**Scandium-doped crystals that contain oxygen compared by gap between filled and empty levels and change in volume per atom**

Here are 6 scandium-doped crystals that contain oxygen with their gap between filled and empty levels and change in volume per atom. The values come from HSE06 calculations run in the unnamed code.

```
crystal,crystal structure,defect,gap between filled and empty levels (eV),change in volume (%)
TiO2,I4_1/amd,"Sc-doped, cell of 30 atoms",0.00,1.9
PbTiO3,P4mm,"Sc-doped, cell of 40 atoms",0.69,-0.8
Nb2O5,C2/c,"Sc-doped, cell of 28 atoms",2.15,3.3
SrO2,Cmcm,"Sc-doped, cell of 48 atoms",2.52,-3.6
LaAlO3,R-3c,"Sc-doped, cell of 40 atoms",5.61,-0.7
YTaO4,P2/c,"Sc-doped, cell of 24 atoms",5.92,0.5
```

Comparing the gap between filled and empty levels with the change in volume per atom across the table, there is no clear pattern. Of all the crystals listed, Sc-doped Nb2O5 has the largest change in volume per atom and Sc-doped SrO2 the smallest change in volume per atom: 3.3 % and −3.6 %, respectively.